Calculated values of formation energy, Young's modulus and minimum optical phonon frequency for 16 crystals of space group P2/m follow. Method: PBE. Program: VASP.

```
crystal    formation energy (eV/atom)  Young's modulus (GPa)  min. optical phonon at Γ (cm⁻¹)
InCu2BiO4                     −0.9971                   76.4                            33.83
Al2CuAg                       −0.0525                   79.8                            97.84
LaLuF6                        −4.0831                   80.2                           −54.05
ScInCu2O4                     −1.7413                  105.0                            44.83
GaInCu2O4                     −1.2042                  120.8                            56.55
AlInCu2O4                     −1.5468                  141.5                            58.14
Ti4Si3Ge                      −0.5063                  146.5                            85.98
Ta2VMn                         0.0325                  198.3                           111.62
Zr3GeO8                       −2.9202                  244.4                            99.01
ScAlIn2N4                     −0.5027                  268.0                           118.31
RuOsAs4                       −0.3009                  272.6                           128.36
YSc2InN4                      −1.2673                  285.0                           108.60
Sc2AlInN4                     −1.0616                  294.8                           132.17
Sc2AlGaN4                     −1.1965                  301.4                           136.74
TaW3                          −0.0759                  329.1                           143.02
CrFeB8                        −0.2465                  553.5                           262.98
```

The Young's modulus is highest for CrFeB8 and lowest for InCu2BiO4, at 553.5 GPa and 76.4 GPa. Crystals with a higher Young's modulus mostly have a higher minimum optical phonon frequency. GaInCu2O4 is an exception: its Young's modulus is higher than that of Al2CuAg (120.8 GPa against 79.8 GPa), yet its minimum optical phonon frequency is lower (56.55 cm⁻¹ against 97.84 cm⁻¹). Another exception concerns YSc2InN4, whose Young's modulus of 285.0 GPa is higher than the 268.0 GPa of ScAlIn2N4, but whose minimum optical phonon frequency of 108.60 cm⁻¹ is lower than the 118.31 cm⁻¹ of ScAlIn2N4. The table gives imaginary phonon frequencies as negative numbers. Any such value means the structure is not stable in this form.